**Computed longitudinal speed of sound and minimum optical phonon frequency for crystals of space group I-4 that contain phosphorus**

Here we look at 9 crystals of space group I-4 that contain phosphorus. For each one, the longitudinal speed of sound and minimum optical phonon frequency were computed with GFN1-xTB, using tblite 0.8.0, and the results are collected in the table.

| crystal | longitudinal speed of sound (km/s) | min. optical phonon at Γ (cm⁻¹) |
|---|---|---|
| In4As2PN | 3.9 | 26 |
| In5As4P | 3.8 | 40 |
| In5SbP4 | 4.3 | 42 |
| In5AsP4 | 4.4 | 59 |
| Ga5As4P | 4.6 | 75 |
| Al4As2PN | 6.0 | 83 |
| Al5SbP4 | 6.3 | 91 |
| Al5AsP4 | 6.8 | 115 |
| Al4GaP5 | 6.6 | 117 |

For minimum optical phonon frequency, the table runs from 26 cm⁻¹ for In4As2PN up to 117 cm⁻¹ for Al4GaP5. A crystal with a higher minimum optical phonon frequency will, more often than not, also have a higher longitudinal speed of sound.

Not every pair follows this rule. In5As4P has a higher minimum optical phonon frequency than In4As2PN (40 cm⁻¹ against 26 cm⁻¹), yet its longitudinal speed of sound is lower: 3.8 km/s against 3.9 km/s. A mean minimum optical phonon frequency of 42 cm⁻¹ for the 4 crystals that contain indium stands against 96 cm⁻¹ for all the others.